## Computed mean nearest-neighbour distance and formation energy of crystals that contain aluminium

The table lists mean nearest-neighbour distance and formation energy for 10 crystals that contain aluminium, calculated at the PBE+D3(BJ) level with CP2K.

```
crystal	structure	mean nearest-neighbour distance (Å)	formation energy (eV/atom)
AlGa4In3Sb8	Cm	2.70	-0.0495
InAlSb2	P3m1	2.71	-0.0532
AlIn4Sb3As2	Cm	2.64	-0.1153
Al2InBP4	P3m1	2.24	-0.1745
AlGaAsN	Pmm2	2.10	-0.3792
AlB3N4	P-6m2	1.56	-0.6528
K2AlInTe4	I-42m	2.91	-0.7645
Al6PN5	P3m1	1.93	-1.1838
AlHO2	Pnnm	1.39	-2.3419
AlHO2	Pnma	1.37	-2.3652
```

The mean nearest-neighbour distance is largest for K2AlInTe4, at 2.91 Å, and smallest for AlHO2 (Pnma), at 1.37 Å. Formation energy and mean nearest-neighbour distance tend to increase together across the table. Compared with K2AlInTe4, AlIn4Sb3As2 has a higher formation energy, −0.1153 eV/atom against −0.7645 eV/atom, but a smaller mean nearest-neighbour distance, 2.64 Å against 2.91 Å.